Below are density of states near the Fermi level, work function and mean nearest-neighbour distance for 9 films with (010) faces. Every value comes from revPBE calculations done in SIESTA.

| crystal | crystal structure | film | DOS within 0.2 eV of the Fermi level (states/eV per atom) | work function (eV) | mean nearest-neighbour distance (Å) |
|---|---|---|---|---|---|
| Ti3Sn3S2O10(010) | – | 10 Å, S at the surface | 0.1 | 5.56 | 2.06 |
| Ti3Sn3Se2O10(010) | – | 10 Å, Se at the surface | 0.2 | 5.46 | 2.07 |
| Cu2AgSn(010) | P2_1/m | 8.9 Å | 0.3 | 4.21 | 2.71 |
| Y2AlSi2Sn(010) | C2/m | 8.3 Å | 0.4 | 3.33 | 2.76 |
| TcO2(010) | P2_1/c | 9.5 Å | 0.5 | 5.47 | 1.95 |
| TaNb2W2Mo(010) | – | 9 Å, Ta at the surface | 0.8 | 4.25 | 2.74 |
| NbWMo(010) | – | 9 Å, Mo at the surface | 0.9 | 4.12 | 2.74 |
| TiVSi4(010) | Amm2 | 3.5 Å | 1.2 | 4.36 | 2.49 |
| TiMo(010) | Cmmm | 6.9 Å | 1.3 | 4.08 | 2.70 |

Sorting by work function roughly reverses the order by mean nearest-neighbour distance, with a larger work function usually meaning a smaller mean nearest-neighbour distance. An exception is TaNb2W2Mo(010) against TiMo(010). Its work function is larger (4.25 eV against 4.08 eV), yet its mean nearest-neighbour distance is larger (2.74 Å against 2.70 Å).